The table below lists the density, minimum direct gap and mean nearest-neighbour distance of 8 crystals of four elements, calculated with PBE in GPAW. No calculation was needed for the mean atomic mass, which followed from the formula.

```
crystal            density (g/cm³)  minimum direct gap (eV)  mean atomic mass (u)  mean nearest-neighbour distance (Å)
MgTi2PbO6 (I4mm)             5.120                    2.693                    42                               1.9398
In2SiGeO7 (Cm)               5.173                    2.292                    40                               1.7830
Ba2YBiO6 (Fm-3m)             6.810                    2.078                    67                               2.3159
Li2ScInI6 (Fm-3m)            3.349                    1.698                    94                               3.2137
Ba2ScTaO6 (Pmm2)             6.880                    1.505                    60                               2.1755
KScSn2O6 (Pmm2)              4.974                    1.493                    42                               2.0903
Ba3ZnP2S (P4/mmm)            3.991                    0.820                    82                               2.7486
MgPb2SeS2 (P3m1)             6.465                    0.728                    97                               2.8494
```

The mean nearest-neighbour distance ranged from 1.7830 Å for In2SiGeO7 to 3.2137 Å for Li2ScInI6. As a rule, where the mean nearest-neighbour distance was larger, the mean atomic mass was higher too. The trend did not hold for Li2ScInI6 compared with MgPb2SeS2. Although Li2ScInI6 had the larger mean nearest-neighbour distance (3.2137 Å versus 2.8494 Å), its mean atomic mass (94 u) was lower than that of MgPb2SeS2 (97 u).

Measured volumes were usually a little smaller than those from PBE, so the PBE densities were likely slightly underestimated. It was not determined here whether each crystal could actually be produced. Some existed only as calculated structures.